## Crystals of space group Cm that contain arsenic: mean nearest-neighbour distance and density

The values in this table are mean nearest-neighbour distance and density for 19 crystals of space group Cm that contain arsenic, calculated in UPET at the PET-OMAD-S+D3(BJ) level. The average atomic mass is just a consequence of the composition, so it is not an output of the calculations.

```
crystal        mean atomic mass (u)  mean nearest-neighbour distance (Å)  density (g/cm³)
Al2AsP                         40.0                                2.370              3.2
ScGa2In3As6                    81.5                                2.499              5.3
Al5In2As6P                     60.4                                2.435              4.3
Al4GaAs5                       55.2                                2.433              4.1
Al5GaAs2P4                     39.9                                2.359              3.2
Al3GaIn2As3P3                  58.2                                2.392              4.3
In2AsP                         83.9                                2.543              5.4
AlGaInAs3                      72.7                                2.456              5.1
Ga4In2AsP5                     61.5                                2.376              4.7
Ga5SbAs4                       77.0                                2.443              5.6
In4SbAs3                      100.7                                2.627              5.8
Ga2In2SbAsP2                   78.5                                2.446              5.3
AlGaIn3As5                     81.6                                2.486              5.4
Al4In2As3P3                    54.6                                2.414              4.0
Al6SbAsP4                      40.2                                2.375              3.1
Ga6SbAsP4                      61.6                                2.357              4.9
GaIn4Sb2As3                    99.7                                2.582              5.8
Al2Ga4Sb3As3                   76.9                                2.482              5.1
GaIn4As5                       90.4                                2.554              5.7
```

The mean atomic mass and the mean nearest-neighbour distance broadly move together here. A higher mean atomic mass usually means a larger mean nearest-neighbour distance, though not in every case. Ga6SbAsP4 goes against this. Its mean atomic mass is higher than that of Al4In2As3P3 (61.6 u against 54.6 u), yet its mean nearest-neighbour distance is smaller (2.357 Å against 2.414 Å). Looking at the mean nearest-neighbour distance, the range runs from 2.357 Å for Ga6SbAsP4 up to 2.627 Å for In4SbAs3.